Below are 10 crystals that contain arsenic. Their longitudinal speed of sound, Poisson's ratio, transverse speed of sound and maximum zone-centre phonon frequency without LO shift come from PBEsol+D3(BJ) calculations carried out in SIESTA.

```
crystal	structure	longitudinal speed of sound (km/s)	Poisson's ratio	transverse speed of sound (km/s)	max. phonon at Γ, no LO shift (cm⁻¹)
AlHgAsSe	R3m	3.950	0.3401	1.94	364.90
In3AsPN	Imm2	4.577	0.3364	2.27	415.69
InAs	wurtzite	4.066	0.3130	2.12	223.68
InAs	zinc blende	4.131	0.3121	2.16	222.00
ZnAlAsSe	R3m	4.974	0.3000	2.66	385.01
Al5As2P3	I-4m2	6.872	0.2794	3.80	466.46
Al3As2P	Imm2	6.348	0.2780	3.52	438.19
Ga3AsPN	Imm2	5.639	0.2724	3.15	465.19
Ga2AsP	P3m1	5.414	0.2547	3.11	364.97
GaAs	wurtzite	4.883	0.2531	2.81	275.03
```

The longitudinal speed of sound and the maximum zone-centre phonon frequency without LO shift tend to rise together: a higher longitudinal speed of sound usually means a higher maximum zone-centre phonon frequency without LO shift. InAs (zinc blende) and AlHgAsSe go against this tendency: InAs (zinc blende) has the higher longitudinal speed of sound (4.131 km/s against 3.950 km/s), yet its maximum zone-centre phonon frequency without LO shift, 222.00 cm⁻¹, is lower than that of AlHgAsSe, 364.90 cm⁻¹. The longitudinal speed of sound is 4.974 km/s for ZnAlAsSe and 4.883 km/s for GaAs, nearly the same. The maximum zone-centre phonon frequency without LO shift, however, is 385.01 cm⁻¹ for ZnAlAsSe and 275.03 cm⁻¹ for GaAs. The 5 crystals that contain phosphorus have a mean maximum zone-centre phonon frequency without LO shift of 430.10 cm⁻¹, the others one of 294.12 cm⁻¹. Among these crystals, InAs (zinc blende) has the lowest maximum zone-centre phonon frequency without LO shift, 222.00 cm⁻¹, while that of Al5As2P3 is highest, 466.46 cm⁻¹.